# Density of states near the Fermi level and maximum atomic spin moment of crystals of space group P-6m2

The table below covers 9 crystals of space group P-6m2 and gives the density of states near the Fermi level and maximum atomic spin moment of each. PBE calculations in the unnamed code supply every value.

| crystal | DOS within 0.2 eV of the Fermi level (states/eV per atom) | max. spin moment of an atom (μB) |
|---|---|---|
| Ca3VAs2C | 0.565 | 1.637 |
| Sc2Fe2N3Cl3 | 0.677 | 3.244 |
| BaTiN2 | 0.576 | 0.778 |
| La2Mn2N3Cl3 | 0.205 | 3.942 |
| La2MoN2O2 | 0.219 | 0.625 |
| Co2Pd2SiGe | 0.729 | 1.201 |
| Y2Mn2N3Cl3 | 0.189 | 3.695 |
| Sc2Ni2I3N3 | 0.309 | 0.856 |
| Mn3Fe3Sn2 | 0.894 | 2.042 |

Knowing the maximum atomic spin moment of a crystal here tells little about its density of states near the Fermi level.